Computed values: Poisson's ratio, elastic constant C12 and shear modulus of crystals that contain gold

Here we look at 17 crystals that contain gold. For each one, the table gives the Poisson's ratio, elastic constant C12 and shear modulus as calculated with PBE using SIESTA 5.4.2.

| crystal | structure | Poisson's ratio | C12 (GPa) | shear modulus (GPa) |
|---|---|---|---|---|
| LuAu | CsCl type | 0.32 | 80.53 | 43.8 |
| ScZn2Au | Heusler | 0.34 | 103.63 | 40.3 |
| CuAu3 | Cu3Au type | 0.41 | 123.29 | 26.8 |
| MgAu3 | Cu3Au type | 0.39 | 102.56 | 26.4 |
| LiAu | CsCl type | 0.33 | 62.70 | 26.2 |
| Zn2AgAu | Heusler | 0.41 | 125.04 | 23.9 |
| La2ZnAu | P4/mmm | 0.33 | 52.41 | 22.2 |
| Au3Pd | Cu3Au type | 0.43 | 137.48 | 22.0 |
| ZnAu3 | Cu3Au type | 0.42 | 127.02 | 21.9 |
| LiMgAuSn | F-43m | 0.38 | 64.79 | 17.6 |
| In2Au | antifluorite | 0.36 | 45.57 | 16.7 |
| Li3AuBr4 | I4/mmm | 0.32 | 22.59 | 12.3 |
| Li3AuI4 | I4/mmm | 0.30 | 15.06 | 11.6 |
| AuBi2 | fluorite | 0.44 | 53.61 | 8.7 |
| CsAu | CsCl type | 0.23 | 8.26 | 7.9 |
| RbAu | CsCl type | 0.21 | 7.04 | 7.5 |
| CsAu3O2 | P-3m1 | 0.34 | 18.75 | 5.1 |

One trend stands out: when the elastic constant C12 is higher, the shear modulus is in most cases higher too. Not every pair follows it. Compare Au3Pd and LuAu: the elastic constant C12 of Au3Pd is 137.48 GPa, that of LuAu is 80.53 GPa, but for the shear modulus we find 22.0 GPa for Au3Pd and 43.8 GPa for LuAu, so the shear modulus of Au3Pd is lower.